This table gives calculated values of the density of states near the Fermi level, formation energy and mean nearest-neighbour distance for 9 crystals of space group Imm2. The calculations were carried out with PBE in the unnamed code. While the other quantities were calculated, the mean atomic mass is obtained simply from the formula.

| crystal | DOS within 0.2 eV of the Fermi level (states/eV per atom) | mean atomic mass (u) | formation energy (eV/atom) | mean nearest-neighbour distance (Å) |
|---|---|---|---|---|
| HfNbGeO6 | 0.1 | 49 | -2.2859 | 2.105 |
| GeSn | 0.1 | 96 | 0.0618 | 2.659 |
| Cu2GeSe3 | 0.2 | 73 | -0.2449 | 2.418 |
| Si2SnPbC2 | 0.2 | 68 | 0.2367 | 2.097 |
| Ga2SbAs3 | 0.2 | 81 | -0.0570 | 2.553 |
| In2GeTe2S2 | 0.2 | 89 | -0.2068 | 2.644 |
| ZrSi4Ge4C | 0.3 | 51 | 0.1346 | 2.282 |
| ZrHfNbN3 | 0.3 | 67 | -1.4674 | 2.237 |
| TaSi4Ge4C | 0.4 | 60 | 0.2464 | 2.278 |

The values of mean nearest-neighbour distance span the interval between Si2SnPbC2, at 2.097 Å, and GeSn, at 2.659 Å. As a rule, though not without exceptions, the crystals whose mean nearest-neighbour distance is larger are also those whose mean atomic mass is higher. The comparison of ZrSi4Ge4C with Si2SnPbC2 runs against this pattern. Although ZrSi4Ge4C has a larger mean nearest-neighbour distance (2.282 Å versus 2.097 Å), its mean atomic mass of 51 u is lower than that of Si2SnPbC2 (68 u). Little separates HfNbGeO6 and Si2SnPbC2 in mean nearest-neighbour distance (2.105 Å and 2.097 Å), but their mean atomic mass clearly differs, at 49 u and 68 u respectively.